Table of mean nearest-neighbour distance, minimum optical phonon frequency and elastic constant C11 for crystals that contain zinc

This entry covers 12 crystals that contain zinc. Their mean nearest-neighbour distance, minimum optical phonon frequency and elastic constant C11 come from MACE-MPA-0 calculations run in MACE.

| crystal | structure | mean nearest-neighbour distance (Å) | min. optical phonon at Γ (cm⁻¹) | C11 (GPa) |
|---|---|---|---|---|
| ZnCdSi2O6 | R3 | 1.8552 | 82.80 | 337.16 |
| MgZn2Cu2O5 | R3m | 1.9791 | 45.10 | 182.64 |
| Zn4Ga2O7 | P6_3/mmc | 1.9865 | 25.32 | 206.60 |
| Zn4SnO5 | R3m | 2.0331 | 25.09 | 128.10 |
| CaZnO2 | I4_1/amd | 2.1093 | -125.71 | 177.07 |
| Zr4Zn3SnO12 | Im-3 | 2.1167 | -122.21 | 295.06 |
| ZnBeS2 | P3m1 | 2.1759 | 116.90 | 128.91 |
| Zn2Cd2HgS5 | R3m | 2.4557 | 22.43 | 83.18 |
| Mn2ZnNi3 | P4/mmm | 2.5192 | 69.51 | 174.93 |
| LaZnPd2 | P6_3/mmc | 2.7815 | 48.90 | 123.56 |
| ZnCd2Ag4Pd | R-3m | 2.8052 | 42.70 | 124.82 |
| ZnPb3S4 | R-3m | 2.8596 | -48.94 | 32.40 |

A larger mean nearest-neighbour distance tends to come with a lower elastic constant C11 in this table. Zr4Zn3SnO12 and MgZn2Cu2O5 go against this: Zr4Zn3SnO12 has a mean nearest-neighbour distance of 2.1167 Å and MgZn2Cu2O5 one of 1.9791 Å, but the elastic constant C11 is 295.06 GPa for Zr4Zn3SnO12 and 182.64 GPa for MgZn2Cu2O5, so that of Zr4Zn3SnO12 is higher. Imaginary phonon frequencies are shown in the table as negative numbers. Such a frequency means this form of the structure is not stable.